### Maximum shift of a host atom and defect formation energy across silicon interstitials in crystals that contain germanium

The table below lists the maximum shift of a host atom and defect formation energy of 8 silicon interstitials in crystals that contain germanium, calculated with SevenNet-0 in SevenNet 0.13.0.

| crystal | crystal structure | defect | max. shift of a host atom (Å) | defect formation energy (eV) |
|---|---|---|---|---|
| SiGe4 | Imma | Si interstitial, cell of 31 atoms | 1.317 | 2.242 |
| Si2Ge3Sn | I-4m2 | Si interstitial, cell of 55 atoms | 0.080 | 1.861 |
| Si5Ge | Imm2 | Si interstitial, cell of 31 atoms | 0.099 | 2.330 |
| Si3Ge7 | R3m | Si interstitial, cell of 41 atoms | 1.398 | 2.105 |
| HfSi4GeN8 | I-4 | Si interstitial, cell of 29 atoms | 0.878 | 3.358 |
| Si3GeO8 | C2 | Si interstitial, cell of 25 atoms | 1.596 | 1.665 |
| Si15Ge | Amm2 | Si interstitial, cell of 33 atoms | 0.123 | 2.456 |
| Si2Ge | P-3m1 | Si interstitial, cell of 25 atoms | 2.549 | 2.639 |

For these crystals, knowing the maximum shift of a host atom tells us little about the defect formation energy, since the two are not clearly related here. The defect formation energy ranges from 1.665 eV for the Si interstitial in Si3GeO8 up to 3.358 eV for the Si interstitial in HfSi4GeN8.

The energies listed are those of neutral defects, where atoms are exchanged with the pure elements.